Using FLEUR and LDA, I worked out the minimum direct gaps of 9 crystals of three elements. The results are gathered in the table. The geometries were relaxed beforehand, using r2SCAN+rVV10. The mean atomic mass is not a result of the calculations. I read it off the formula.

```
crystal	structure	minimum direct gap (eV)	mean atomic mass (u)
HfPtS4	P-3m1	1.2	84
SnPbSe2	Amm2	0.4	121
Sc2Ge2Se5	P-3m1	0.7	70
Pb4Se3S	P4/mmm	0.2	137
GeBi2Te4	R-3m	0.6	143
AlB2N3	Fmm2	3.5	15
Sc2Ge2S5	P-3m1	0.8	44
Sc2Ge2Te5	P-3m1	0.8	97
GeSn3Se4	Pm	0.9	93
```

AlB2N3 has the largest minimum direct gap here (3.5 eV), while Pb4Se3S sits at the other end with 0.2 eV. As a rule of thumb, the mean atomic mass and the minimum direct gap pull in opposite directions here: where the mean atomic mass is higher, the minimum direct gap tends to be smaller. The rule does not hold for HfPtS4 compared with Sc2Ge2S5. Its mean atomic mass is higher (84 u versus 44 u), but its minimum direct gap is larger (1.2 eV versus 0.8 eV).